### Minimum direct gap and ionisation energy calculated for films with (11-20) faces

The following table contains calculated values of minimum direct gap and ionisation energy for 17 films with (11-20) faces. The calculations were carried out in VASP with PBEsol. The structures were not relaxed in these calculations. They had already been relaxed with LDA.

\begin{tabular}{lrrrr}
\hline
crystal & crystal structure & film & minimum direct gap (eV) & ionisation energy (eV) \\
\hline
Ba2PCl(11-20) & R-3m & 11.4 Å & 0.764 & 2.999 \\
AlB3As2P2(11-20) & R3m & 8.5 Å & 0.781 & 5.118 \\
Zn2AsBr(11-20) & R3m & 10.1 Å & 0.788 & 4.980 \\
Hg2TeSe(11-20) & P3m1 & 8.8 Å & 0.797 & 5.155 \\
GaInN2(11-20) & P3m1 & 8.3 Å & 0.801 & 5.382 \\
Al2SbAs(11-20) & R3m & 14.6 Å & 0.932 & 4.926 \\
Si2Ge3Sn(11-20) & P3m1 & 8.0 Å, H-capped & 1.091 & 4.487 \\
Al2GaP3(11-20) & P3m1 & 9.6 Å & 1.093 & 5.570 \\
AlGaInAs3(11-20) & P3m1 & 8.1 Å & 1.347 & 5.102 \\
AlInSbAs(11-20) & P3m1 & 4.3 Å & 1.574 & 5.323 \\
Cd2TeSe(11-20) & P3m1 & 8.8 Å & 1.604 & 5.544 \\
InGaZnO4(11-20) & R3m & 8.2 Å & 1.626 & 5.994 \\
ScInCdO4(11-20) & R3m & 8.5 Å & 1.672 & 5.431 \\
Zn3Cd2Se2S3(11-20) & R3m & 7.9 Å & 2.101 & 5.981 \\
MgCdS2(11-20) & P3m1 & 8.1 Å & 2.580 & 6.325 \\
Si3Ge(11-20) & P3m1 & 3.8 Å, H-capped & 3.087 & 5.576 \\
MgSiO3(11-20) & R-3 & 4.7 Å & 3.986 & 6.656 \\
\hline
\end{tabular}

The lowest ionisation energy in this set, 2.999 eV, belongs to Ba2PCl(11-20), and the highest ionisation energy, 6.656 eV, belongs to MgSiO3(11-20). In general, the ionisation energy tends to be higher where the minimum direct gap is larger. This is a tendency, not a strict rule. Not all crystals follow the trend, as Si2Ge3Sn(11-20) and AlB3As2P2(11-20) show. The minimum direct gap is larger for Si2Ge3Sn(11-20) (1.091 eV versus 0.781 eV), but the ionisation energy of Si2Ge3Sn(11-20), 4.487 eV, is lower than that of AlB3As2P2(11-20), 5.118 eV.